## Results for point defects in crystals that contain fluorine: gap between filled and empty levels, change in volume per atom and maximum atomic spin moment

This table collects calculated gap between filled and empty levels, change in volume per atom and maximum atomic spin moment for 13 point defects in crystals that contain fluorine, obtained with PBEsol in VASP.

<table>
<tr><th>crystal</th><th>crystal structure</th><th>defect</th><th>gap between filled and empty levels (eV)</th><th>change in volume (%)</th><th>max. spin moment of an atom (μB)</th></tr>
<tr><td>TiInF4</td><td>P-43m</td><td>Hg-doped, cell of 24 atoms</td><td>0.000</td><td>7.6</td><td>0.658</td></tr>
<tr><td>NaF</td><td>rock salt</td><td>S-doped, cell of 32 atoms</td><td>0.000</td><td>6.5</td><td>0.489</td></tr>
<tr><td>Rb2MnF4</td><td>I4/mmm</td><td>Au-doped, cell of 28 atoms</td><td>0.000</td><td>5.9</td><td>4.483</td></tr>
<tr><td>K2AlF5</td><td>P4/mmm</td><td>Hg-doped, cell of 32 atoms</td><td>0.555</td><td>5.5</td><td>0.295</td></tr>
<tr><td>CaPdF6</td><td>R-3</td><td>Lu-doped, cell of 32 atoms</td><td>0.000</td><td>1.1</td><td>0.212</td></tr>
<tr><td>Na2CaOF2</td><td>P4/mmm</td><td>K-doped, +1% biaxial strain in the (001) plane, cell of 24 atoms</td><td>0.000</td><td>0.8</td><td>0.293</td></tr>
<tr><td>BaSr3F8</td><td>Pm-3m</td><td>La-doped, cell of 24 atoms</td><td>0.000</td><td>0.7</td><td>0.198</td></tr>
<tr><td>SrClF</td><td>P4/nmm</td><td>S-doped, cell of 24 atoms</td><td>0.421</td><td>0.7</td><td>0.480</td></tr>
<tr><td>AlF3</td><td>R-3c</td><td>Co-doped, cell of 32 atoms</td><td>0.000</td><td>0.7</td><td>3.135</td></tr>
<tr><td>LiF</td><td>wurtzite</td><td>O-doped, cell of 36 atoms</td><td>0.725</td><td>0.5</td><td>0.699</td></tr>
<tr><td>K2PtF6</td><td>P-3m1</td><td>5.56% O</td><td>0.265</td><td>0.2</td><td>0.532</td></tr>
<tr><td>MnF2</td><td>P4_2/mnm</td><td>O-doped, cell of 24 atoms</td><td>0.116</td><td>−2.5</td><td>4.512</td></tr>
<tr><td>KBiF6</td><td>P4_2/mcm</td><td>Si-doped, cell of 32 atoms</td><td>0.000</td><td>−3.0</td><td>0.167</td></tr>
</table>

The largest maximum atomic spin moment in the table belongs to O-doped MnF2 (4.512 μB), the smallest to Si-doped KBiF6 (0.167 μB). Across the table, knowing the maximum atomic spin moment of a crystal says little about its gap between filled and empty levels. Hg-doped K2AlF5 and K-doped Na2CaOF2 have nearly the same maximum atomic spin moment, 0.295 μB and 0.293 μB, but clearly different gap between filled and empty levels: 0.555 eV against 0.000 eV.